# Calculated lattice parameter a and effective hole mass of crystals with the Heusler structure

We report the lattice parameter a and effective hole mass of 6 crystals with the Heusler structure, calculated at the r2SCAN level with VASP 6.6.1.

| crystal | a (Å) | hole mass (mₑ) |
|---|---|---|
| Sr2AuP | 7.52 | 0.2 |
| ZrFe2Sn | 6.20 | 0.4 |
| Ba2AuP | 7.88 | 0.3 |
| NaLi2P | 6.22 | 0.4 |
| Ca2AuP | 7.13 | 0.1 |
| NaLi2As | 6.38 | 0.3 |

As a general tendency, the effective hole mass is smaller in crystals whose lattice parameter a is larger. Ba2AuP and Ca2AuP go against this trend: Ba2AuP has the larger lattice parameter a of the two (7.88 Å against 7.13 Å), yet its effective hole mass is larger (0.3 mₑ against 0.1 mₑ). The 3 crystals that contain gold have a mean effective hole mass of 0.2 mₑ, compared with 0.4 mₑ for the rest.